The values in this table are elastic constant C11 and volume per atom for 17 elemental crystals, calculated in SIESTA 5.4.2 at the vdW-DF-cx level.

```json
[
  {"crystal": "In", "structure": "bcc", "C11 (GPa)": 38.2, "volume per atom (Å³)": 26.8},
  {"crystal": "Sn", "structure": "P6_3/mmc", "C11 (GPa)": 72.7, "volume per atom (Å³)": 35.9},
  {"crystal": "Ti", "structure": "bcc", "C11 (GPa)": 106.8, "volume per atom (Å³)": 16.8},
  {"crystal": "Ag", "structure": "bcc", "C11 (GPa)": 107.2, "volume per atom (Å³)": 17.1},
  {"crystal": "Al", "structure": "fcc", "C11 (GPa)": 119.8, "volume per atom (Å³)": 16.4},
  {"crystal": "Sn", "structure": "Pm-3m", "C11 (GPa)": 126.3, "volume per atom (Å³)": 28.9},
  {"crystal": "Ti", "structure": "fcc", "C11 (GPa)": 141.9, "volume per atom (Å³)": 16.9},
  {"crystal": "S", "structure": "Pm-3m", "C11 (GPa)": 144.3, "volume per atom (Å³)": 17.1},
  {"crystal": "Au", "structure": "bcc", "C11 (GPa)": 162.3, "volume per atom (Å³)": 17.5},
  {"crystal": "Si", "structure": "P6_3/mmc", "C11 (GPa)": 175.5, "volume per atom (Å³)": 20.6},
  {"crystal": "Si", "structure": "Pm-3m", "C11 (GPa)": 207.9, "volume per atom (Å³)": 16.4},
  {"crystal": "Au", "structure": "fcc", "C11 (GPa)": 213.5, "volume per atom (Å³)": 17.2},
  {"crystal": "Cu", "structure": "fcc", "C11 (GPa)": 217.5, "volume per atom (Å³)": 11.5},
  {"crystal": "Pd", "structure": "fcc", "C11 (GPa)": 233.1, "volume per atom (Å³)": 14.6},
  {"crystal": "Co", "structure": "fcc", "C11 (GPa)": 312.9, "volume per atom (Å³)": 10.5},
  {"crystal": "W", "structure": "bcc", "C11 (GPa)": 551.0, "volume per atom (Å³)": 15.9},
  {"crystal": "Ir", "structure": "fcc", "C11 (GPa)": 593.2, "volume per atom (Å³)": 14.2}
]
```

The elastic constant C11 is highest for Ir, with 593.2 GPa, and lowest for In, with 38.2 GPa. On the whole, the volume per atom goes down as the elastic constant C11 goes up: where the elastic constant C11 is higher, the volume per atom is usually smaller. The trend does not hold everywhere. Si (P6_3/mmc) has a higher elastic constant C11 than Ti (bcc) (175.5 GPa vs. 106.8 GPa), and still its volume per atom (20.6 Å³) is larger than that of Ti (bcc) (16.8 Å³).